Longitudinal speed of sound, bulk modulus, Poisson's ratio and Young's modulus of crystals of space group R-3m

The table below lists the longitudinal speed of sound, bulk modulus, Poisson's ratio and Young's modulus of 12 crystals of space group R-3m, all calculated with MACE-MPA-0 in MACE.

```
crystal   longitudinal speed of sound (km/s)  bulk modulus (GPa)  Poisson's ratio  Young's modulus (GPa)
Cd6Sb3As                                2.61                  34             0.43                  15.20
VCoN2                                   5.98                 195             0.40                 112.21
LiAsO2                                  4.75                  70             0.37                  54.07
HfTaO4                                  6.02                 281             0.36                 240.61
Zr3HfO8                                 7.02                 235             0.34                 232.00
Si3Sn                                   5.63                  71             0.31                  80.38
In4AsP3                                 4.43                  75             0.31                  85.46
TaCrC2                                  6.65                 279             0.27                 390.54
Co2RhIr                                 5.72                 249             0.27                 348.29
Si5CN8                                 11.67                 295             0.26                 420.30
V2Ir3Ru3                                6.14                 308             0.26                 449.78
MoSn3S8                                 3.87                  34             0.23                  54.01
```

A higher Young's modulus generally goes along with a higher bulk modulus in this set. Among the departures from this tendency is TaCrC2. Its Young's modulus of 390.54 GPa exceeds the 240.61 GPa of HfTaO4, whereas its bulk modulus (279 GPa) is lower than the 281 GPa found for HfTaO4. The 3 crystals that contain arsenic have a mean Young's modulus of 51.58 GPa, compared with 258.68 GPa for the rest. The highest Young's modulus in the table belongs to V2Ir3Ru3 (449.78 GPa), and the lowest to Cd6Sb3As (15.20 GPa).